For 13 crystals of four elements, the density of states near the Fermi level and Fermi velocity were calculated with PW91 using VASP. The values are given below. Geometries were taken from a previous relaxation with PBE. Unlike the other columns, the mean atomic mass is taken from the formula rather than from the calculations.

```json
[
  {"crystal": "ScNbVMo", "structure": "Pm", "DOS within 0.2 eV of the Fermi level (states/eV per atom)": 1.3, "mean Fermi velocity (×10⁵ m/s)": 2.8, "mean atomic mass (u)": 71.2},
  {"crystal": "TiNiWMo", "structure": "F-43m", "DOS within 0.2 eV of the Fermi level (states/eV per atom)": 1.3, "mean Fermi velocity (×10⁵ m/s)": 2.6, "mean atomic mass (u)": 96.6},
  {"crystal": "TaNiWMo", "structure": "F-43m", "DOS within 0.2 eV of the Fermi level (states/eV per atom)": 1.2, "mean Fermi velocity (×10⁵ m/s)": 2.8, "mean atomic mass (u)": 129.9},
  {"crystal": "ZnFeNiAg", "structure": "Pmm2", "DOS within 0.2 eV of the Fermi level (states/eV per atom)": 0.8, "mean Fermi velocity (×10⁵ m/s)": 2.9, "mean atomic mass (u)": 71.9},
  {"crystal": "ZrNbSiC", "structure": "R3m", "DOS within 0.2 eV of the Fermi level (states/eV per atom)": 0.7, "mean Fermi velocity (×10⁵ m/s)": 3.4, "mean atomic mass (u)": 56.1},
  {"crystal": "TaNbCN", "structure": "P3m1", "DOS within 0.2 eV of the Fermi level (states/eV per atom)": 0.6, "mean Fermi velocity (×10⁵ m/s)": 3.5, "mean atomic mass (u)": 75.0},
  {"crystal": "BaHfGeCl", "structure": "R3m", "DOS within 0.2 eV of the Fermi level (states/eV per atom)": 0.6, "mean Fermi velocity (×10⁵ m/s)": 3.5, "mean atomic mass (u)": 106.0},
  {"crystal": "ZrNbSiGe", "structure": "R3m", "DOS within 0.2 eV of the Fermi level (states/eV per atom)": 0.6, "mean Fermi velocity (×10⁵ m/s)": 3.5, "mean atomic mass (u)": 71.2},
  {"crystal": "TaGeSnC", "structure": "Pmm2", "DOS within 0.2 eV of the Fermi level (states/eV per atom)": 0.6, "mean Fermi velocity (×10⁵ m/s)": 4.6, "mean atomic mass (u)": 96.1},
  {"crystal": "ZrNbSiB", "structure": "R3m", "DOS within 0.2 eV of the Fermi level (states/eV per atom)": 0.4, "mean Fermi velocity (×10⁵ m/s)": 3.8, "mean atomic mass (u)": 55.8},
  {"crystal": "TiNbCN", "structure": "R3m", "DOS within 0.2 eV of the Fermi level (states/eV per atom)": 0.4, "mean Fermi velocity (×10⁵ m/s)": 6.1, "mean atomic mass (u)": 41.7},
  {"crystal": "TaSnPbC", "structure": "Pmm2", "DOS within 0.2 eV of the Fermi level (states/eV per atom)": 0.3, "mean Fermi velocity (×10⁵ m/s)": 4.9, "mean atomic mass (u)": 129.7},
  {"crystal": "TaNbAsP", "structure": "Imm2", "DOS within 0.2 eV of the Fermi level (states/eV per atom)": 0.2, "mean Fermi velocity (×10⁵ m/s)": 3.3, "mean atomic mass (u)": 94.9}
]
```

- Of all entries, TiNbCN has the highest Fermi velocity, at 6.1 ×10⁵ m/s, while TiNiWMo has the lowest Fermi velocity, at 2.6 ×10⁵ m/s.
- A higher density of states near the Fermi level mostly goes together with a lower Fermi velocity in this table.
- Exceptions exist, such as TaGeSnC compared with TaNbAsP. The density of states near the Fermi level of TaGeSnC (0.6 states/eV per atom) is higher than that of TaNbAsP (0.2 states/eV per atom), but its Fermi velocity (4.6 ×10⁵ m/s) is higher than 3.3 ×10⁵ m/s.
- The 5 crystals that contain carbon have a mean Fermi velocity of 4.5 ×10⁵ m/s. For the remaining crystals it is 3.1 ×10⁵ m/s.